The table below lists the distance to the site's neighbours and change in volume per atom of 9 point defects in crystals that contain arsenic, all calculated with PET-OMAD-S in UPET.

| crystal | crystal structure | defect | mean distance to neighbours (Å) | change in volume (%) |
|---|---|---|---|---|
| Ga4SbAs3 | R3m | 25% Si | 2.428 | −0.756 |
| Ca3As2P | P-62m | Sc-doped, cell of 36 atoms | 2.798 | −1.635 |
| Li2Mg3As2Se | P4/mmm | Bi-doped, cell of 32 atoms | 2.791 | 2.938 |
| Cu3AsS4 | Pmn2_1 | I-doped, cell of 32 atoms | 2.680 | 3.353 |
| In3AsP2 | I4/mmm | Si-doped, cell of 30 atoms | 2.494 | −1.323 |
| Al6As5P | Pm | Mg-doped, cell of 24 atoms | 2.528 | 1.716 |
| In3As2P | Imm2 | 16.7% Ge | 2.441 | −2.650 |
| AlGaAsN | P3m1 | Cd-doped, cell of 36 atoms | 2.391 | 0.733 |
| BaFe2As2 | I4/mmm | 10% Co | 2.307 | 0.040 |

We could not find any clear connection between the change in volume per atom and the distance to the site's neighbours in these crystals. The largest change in volume per atom in the table belongs to I-doped Cu3AsS4 (3.353 %), and the smallest to In3As2P with 16.7% Ge (−2.650 %).